## Formation energy and density of crystals that contain lithium

The formation energy and density given here for 9 crystals that contain lithium are results of r2SCAN calculations run in VASP 6.6.1. The mean atomic mass follows from the chemical formula alone.

| crystal | structure | mean atomic mass (u) | formation energy (eV/atom) | density (g/cm³) |
|---|---|---|---|---|
| LiScAuSn | F-43m | 91.89 | -0.5508 | 8.25 |
| KLiBi2O6 | R32 | 56.00 | -1.2207 | 6.80 |
| Li2CdSn | Heusler | 61.25 | -0.3227 | 5.44 |
| Ba3LiN | P6_3/mmc | 86.59 | -0.3928 | 3.52 |
| LiSbS2 | C2/c | 48.21 | -0.7902 | 3.78 |
| LiAg2Sn | Pm-3m | 85.35 | -0.1262 | 7.81 |
| KLiMgTe2 | I-4m2 | 65.11 | -1.2202 | 3.48 |
| LiCl | NiAs type | 21.20 | -1.9615 | 2.01 |
| Li2Cu2TeSe | P4mm | 57.92 | -0.6822 | 5.51 |

LiAg2Sn has the highest formation energy in the set, -0.1262 eV/atom, while LiCl has the lowest formation energy, -1.9615 eV/atom. Crystals with a higher mean atomic mass tend to have a higher formation energy.

An exception appears when LiScAuSn is compared with Li2CdSn. With a mean atomic mass of 91.89 u against 61.25 u, LiScAuSn has the higher mean atomic mass, while its formation energy (-0.5508 eV/atom) is lower than that of Li2CdSn (-0.3227 eV/atom). Another exception concerns KLiMgTe2 and Li2Cu2TeSe. The mean atomic mass of KLiMgTe2 is higher (65.11 u against 57.92 u), but its formation energy is lower (-1.2202 eV/atom against -0.6822 eV/atom for Li2Cu2TeSe). Crystals that contain tin, 3 in number, have a mean formation energy of -0.3332 eV/atom, while the rest average -1.0446 eV/atom.